The table lists the maximum atomic spin moment and gap between filled and empty levels of 6 point defects in crystals that contain oxygen, calculated with mBJ in VASP. The structures used here come from an earlier relaxation with PBEsol.

```
crystal    crystal structure                                      defect  max. spin moment of an atom (μB)  gap between filled and empty levels (eV)
AlCuO2                  R-3m                  Cd-doped, cell of 28 atoms                             0.182                                     0.000
Li2TaNbO6                 R3  Li vacancy (site 1 of 2), cell of 39 atoms                             0.188                                     0.000
SiGeO4                  Cmmm                  Ag-doped, cell of 24 atoms                             0.384                                     0.000
Al3InO6                   Cm                                     8.33% N                             0.551                                     2.275
HfO2                  P2_1/c                                     12.5% N                             0.562                                     3.179
GeO2                  P3_221                                     16.7% N                             0.615                                     4.414
```

Where the gap between filled and empty levels is larger, the maximum atomic spin moment is usually larger too.